### Mean nearest-neighbour distance, longitudinal speed of sound, elastic constant C11 and transverse speed of sound across a set of crystals that contain ruthenium

Each row of the table is one of 13 crystals that contain ruthenium, and the columns give the mean nearest-neighbour distance, longitudinal speed of sound, elastic constant C11 and transverse speed of sound. These values were obtained by calculation with MACE-MPA-0 in MACE.

```
crystal       structure  mean nearest-neighbour distance (Å)  longitudinal speed of sound (km/s)  C11 (GPa)  transverse speed of sound (km/s)
Ba2HfRuO6        P4/mmm                                 2.22                               6.005      273.2                              3.30
Ru4Si3Ge             R3                                 2.42                               6.041      341.9                              3.53
HfRuPb2O6         Fm-3m                                 2.19                               5.070      277.6                              2.55
NiCu3Ru2          P-3m1                                 2.57                               5.327      319.9                              2.66
Co5Ru3             P3m1                                 2.50                               6.052      396.9                              3.39
Al2Ru      antifluorite                                 2.54                               5.727      149.6                              2.50
Co2RuMo          P4/mmm                                 2.60                               6.391      381.3                              3.55
TiRu2Sn         Heusler                                 2.71                               6.267      380.2                              3.44
ZnCoRuGe          F-43m                                 2.56                               5.402      268.8                              2.63
AlNiRuMo           P4mm                                 2.56                               6.009      323.6                              3.21
AlNiCuRu           P4mm                                 2.50                               5.644      234.6                              2.79
VRuGe2          Heusler                                 2.64                               4.412      213.0                              1.48
Nb2CoRu          P4/mmm                                 2.71                               5.270      269.9                              2.17
```

- Of all the crystals listed, Co5Ru3 has the highest elastic constant C11 and Al2Ru the lowest elastic constant C11, with 396.9 GPa and 149.6 GPa.
- A crystal with a higher transverse speed of sound will, more often than not, also have a higher elastic constant C11.
- Not every pair follows this rule. AlNiCuRu has a higher transverse speed of sound than HfRuPb2O6 (2.79 km/s against 2.55 km/s), yet its elastic constant C11 is lower: 234.6 GPa against 277.6 GPa.
- A mean elastic constant C11 of 235.9 GPa for the 3 crystals that contain aluminium stands against 312.3 GPa for all the others.